Listed below are 8 crystals of space group P3m1 that contain arsenic with their band gaps, as obtained from PBEsol calculations in Elk. The crystal structures used here had been relaxed beforehand with r2SCAN. The mean atomic mass listed in the table follows from the formula of each crystal rather than from the computed results.

\begin{tabular}{lrr}
\hline
crystal & mean atomic mass (u) & band gap (eV) \\
\hline
In2AsP & 83.9 & 0.0 \\
In2SbAs & 106.6 & 0.0 \\
In6SbAs5 & 98.8 & 0.0 \\
CaMg2AsP & 38.9 & 1.3 \\
AlBAsN & 31.7 & 0.4 \\
Ga2BSbAs2 & 70.3 & 0.7 \\
BaMg2AsP & 58.4 & 1.0 \\
SrMg2AsP & 48.4 & 1.3 \\
\hline
\end{tabular}

In general, a higher mean atomic mass goes with a smaller band gap in this table, although the relation does not hold for every pair. An exception to this tendency is BaMg2AsP: its mean atomic mass is higher than that of AlBAsN (58.4 u against 31.7 u), yet its band gap is larger (1.0 eV against 0.4 eV). Of the crystals listed, 3 contain magnesium. Their mean band gap is 1.2 eV, against 0.2 eV for the remaining entries.